### Results for crystals of three elements: c-axis thermal expansion coefficient at 300 K, lattice thermal conductivity at 300 K and volume per atom

The following table presents the c-axis thermal expansion coefficient at 300 K, lattice thermal conductivity at 300 K and volume per atom of 10 crystals of three elements, as calculated with PBEsol using VASP. The mean atomic mass requires no calculation of the crystal, since it is fixed by the chemical formula.

\begin{tabular}{lrrrrr}
\hline
crystal & structure & c-axis thermal expansion coefficient at 300 K (×10⁻⁶/K) & lattice thermal conductivity at 300 K (W/(m K)) & volume per atom (Å³) & mean atomic mass (u) \\
\hline
CaMg2N2 & P-3m1 & 18 & 13.4 & 13.0 & 23.3 \\
MgZn2O3 & P-3m1 & 13 & 7.6 & 9.6 & 33.8 \\
CdCN2 & R-3m & 5 & 6.5 & 13.1 & 38.1 \\
Mg2PI & R-3m & 30 & 1.7 & 23.1 & 51.6 \\
GaInN2 & R3m & 3 & 71.1 & 13.4 & 53.1 \\
Al4Sb3As & P3m1 & 3 & 21.9 & 27.7 & 68.5 \\
Sr2IN & R-3m & 17 & 2.8 & 26.2 & 79.0 \\
RbTlO2 & R-3m & 19 & 4.1 & 16.7 & 80.5 \\
Cs2PtC2 & P-3m1 & -7 & 6.5 & 28.2 & 97.0 \\
CaMg2Bi2 & P-3m1 & 19 & 3.8 & 29.5 & 101.3 \\
\hline
\end{tabular}

The values of the lattice thermal conductivity at 300 K span the interval between 1.7 W/(m K), found for Mg2PI, and 71.1 W/(m K), found for GaInN2. As a rule, though with some deviations, the crystals whose c-axis thermal expansion coefficient at 300 K is larger are those whose lattice thermal conductivity at 300 K is lower. A counterexample is provided by CaMg2N2 and CdCN2. With a c-axis thermal expansion coefficient at 300 K of 18 ×10⁻⁶/K, CaMg2N2 exceeds the 5 ×10⁻⁶/K of CdCN2 in this respect, yet its lattice thermal conductivity at 300 K is higher: 13.4 W/(m K), as opposed to 6.5 W/(m K) for CdCN2.